Each row is one of 10 niobium vacancies. The columns give the density of states near the Fermi level and defect formation energy. These are calculated values, obtained with r2SCAN in GPAW.

| crystal | crystal structure | defect | DOS within 0.4 eV of the Fermi level (states/eV per atom) | defect formation energy (eV) |
|---|---|---|---|---|
| Nb6AlGa | Pm-3 | Nb vacancy, cell of 31 atoms | 1.1 | 2.1 |
| NbMo2 | CdI2 type | Nb vacancy, cell of 26 atoms | 0.6 | 3.4 |
| NbMoC2 | P-3m1 | Nb vacancy, cell of 35 atoms | 0.6 | 4.5 |
| Nb3Ga2 | P4/mbm | Nb vacancy (4-fold site), cell of 29 atoms | 0.5 | 3.0 |
| NbAlRu2 | Heusler | Nb vacancy, cell of 31 atoms | 0.4 | 5.0 |
| NbVC2 | R-3m | Nb vacancy, cell of 27 atoms | 0.4 | 4.2 |
| Nb3CN2 | P-6m2 | Nb vacancy (next to 6 N), cell of 23 atoms | 0.4 | 4.2 |
| NbH2 | fluorite | Nb vacancy, cell of 47 atoms | 0.3 | 1.4 |
| TaNb3N4 | P-6m2 | Nb vacancy (site 2 of 2), cell of 31 atoms | 0.3 | 2.5 |
| TiNbC2 | R-3m | Nb vacancy, cell of 27 atoms | 0.2 | 6.2 |

The Nb vacancy in TiNbC2 has the highest defect formation energy in the table, 6.2 eV. The Nb vacancy in NbH2 has the lowest defect formation energy, 1.4 eV. Knowing the density of states near the Fermi level of a crystal here does not help predict its defect formation energy. Of the crystals listed, 4 contain carbon. On average their defect formation energy is 4.8 eV. The other crystals average 2.9 eV.

Each defect is neutral. The reference for added or removed atoms is the pure element.